The table lists the calculated minimum direct gaps of 17 crystals that contain indium, obtained with r2SCAN+rVV10 in VASP. Prior to these calculations, the structures were relaxed with PBE. Mean atomic masses are taken from the formulas, not from the calculations.

```
crystal     structure  mean atomic mass (u)  minimum direct gap (eV)
AlIn3O6            R3                  46.7                     2.28
AlGaInP3         P3m1                  50.7                     1.36
GaIn2N3          P3m1                  56.9                     0.21
Al5InP6            Cm                  36.3                     2.16
AlGaInN3         P3m1                  42.3                     0.87
LiMg6InO8      P4/mmm                  24.7                     3.26
GaInAsP          Pmm2                  72.6                     0.47
In2AsP         Pmn2_1                  83.9                     0.31
LiInSe2        Pna2_1                  69.9                     2.03
AlInO3            R3m                  38.0                     2.83
ScInO3             Cm                  41.6                     2.88
Al8GaInP10         Cm                  35.5                     1.77
GaIn3P4         P-43m                  67.3                     1.03
ScInO3         I4/mcm                  41.6                     1.79
Sc3InO6            Cm                  34.6                     4.14
ScInS3             Cm                  51.2                     1.50
AlInO3       P6_3/mmc                  38.0                     3.03
```

Of all entries, Sc3InO6 has the largest minimum direct gap and GaIn2N3 the smallest minimum direct gap, with 4.14 eV and 0.21 eV. Crystals with a larger minimum direct gap tend to have a lower mean atomic mass. LiInSe2 runs against this tendency: its minimum direct gap is larger than that of AlGaInN3 (2.03 eV vs. 0.87 eV), but its mean atomic mass is higher (69.9 u vs. 42.3 u). The mean minimum direct gap is 2.89 eV for the 7 crystals that contain oxygen and 1.17 eV for the others.